### Crystals of space group P-4m2 that contain nitrogen and their calculated minimum direct gaps

The table lists the minimum direct gaps of 7 crystals of space group P-4m2 that contain nitrogen, calculated with HSE06@PBE in GPAW 26.7.0. Structural relaxation preceded the calculations and was carried out with r2SCAN. The mean atomic mass requires no calculation, since it is fixed by the chemical formula.

| crystal | minimum direct gap (eV) | mean atomic mass (u) |
|---|---|---|
| B2PN | 1.37 | 16.7 |
| InBN2 | 1.96 | 38.4 |
| YGaN2 | 2.87 | 46.7 |
| GaAlN2 | 4.20 | 31.2 |
| AlBN2 | 4.52 | 16.5 |
| GaAl3N4 | 4.64 | 25.8 |
| GaBN2 | 4.94 | 27.1 |

Within the present data, the mean atomic mass gives no clear indication of the minimum direct gap. B2PN (16.7 u) and AlBN2 (16.5 u) are nearly matched in mean atomic mass. Their minimum direct gap, by contrast, is 1.37 eV and 4.52 eV, respectively.